For 9 films with (110) faces that contain ruthenium, we calculated the mean nearest-neighbour distance, density of states near the Fermi level and work function with LDA, using VASP. The results are collected in the table.

\begin{tabular}{lrrrrr}
\hline
crystal & crystal structure & film & mean nearest-neighbour distance (Å) & DOS within 0.2 eV of the Fermi level (states/eV per atom) & work function (eV) \\
\hline
IrRu2Ge(110) & – & 8 Å, Ge at the surface & 2.65 & 1.238 & 4.799 \\
Ru(110) & fcc & 13.2 Å & 2.58 & 1.137 & 4.713 \\
MgAl2Ru3(110) & – & 12 Å, Mg at the surface & 2.55 & 1.049 & 4.087 \\
FeCoRuSi(110) & F-43m & 8.0 Å & 2.39 & 0.892 & 5.106 \\
TiRu(110) & – & 9 Å, Ru at the surface & 2.56 & 0.726 & 4.851 \\
Ti2RhRu(110) & – & 9 Å, Rh at the surface & 2.57 & 0.645 & 4.751 \\
TiAl2Ru3(110) & – & 12 Å, Ti at the surface & 2.53 & 0.628 & 4.965 \\
HfRu(110) & – & 9 Å, Hf at the surface & 2.68 & 0.588 & 4.662 \\
Ti2IrRu(110) & – & 9 Å, Ir at the surface & 2.57 & 0.544 & 4.805 \\
\hline
\end{tabular}

With 1.238 states/eV per atom, the density of states near the Fermi level of IrRu2Ge(110) is the highest in this table. The density of states near the Fermi level of Ti2IrRu(110), 0.544 states/eV per atom, is the lowest. If you sort the crystals by work function, the density of states near the Fermi level column shows no clear pattern. IrRu2Ge(110) and Ti2IrRu(110) have nearly the same work function (4.799 eV and 4.805 eV), but their density of states near the Fermi level differs clearly: 1.238 states/eV per atom against 0.544 states/eV per atom.